Here we compare volume per atom and Fermi velocity for 10 crystals with the rock-salt structure. The values come from calculations with MS2, run in GPAW 26.7.0. The formula fixes the mean atomic mass. It is not an output of the calculations.

| crystal | mean atomic mass (u) | volume per atom (Å³) | mean Fermi velocity (×10⁵ m/s) |
|---|---|---|---|
| HgTe | 164.09 | 26.88 | 8.77 |
| AuCl | 116.21 | 21.22 | 3.25 |
| TaP | 105.96 | 15.94 | 7.40 |
| ZnTe | 96.49 | 22.33 | 6.90 |
| HfN | 96.25 | 11.46 | 11.05 |
| CeS | 86.09 | 22.49 | 1.49 |
| SnC | 65.36 | 13.22 | 6.47 |
| ZrN | 52.62 | 11.90 | 10.32 |
| NbC | 52.46 | 11.11 | 8.41 |
| TiN | 30.94 | 9.49 | 7.47 |

As a rule, a larger volume per atom goes with a higher mean atomic mass. Some crystals may not follow it. Take CeS and TaP. CeS has the larger volume per atom, 22.49 Å³ against 15.94 Å³. But its mean atomic mass is lower, 86.09 u against 105.96 u.

Another case goes against the trend. Compare SnC with HfN. For volume per atom, SnC leads with 13.22 Å³, while HfN has 11.46 Å³. For mean atomic mass, the order does not follow: SnC has 65.36 u, HfN has 96.25 u, so the value for SnC is lower. In the series TiN 9.49 Å³, ZrN 11.90 Å³, HfN 11.46 Å³, only one element is replaced, down the same group. The volume per atom goes up at some steps and down at others.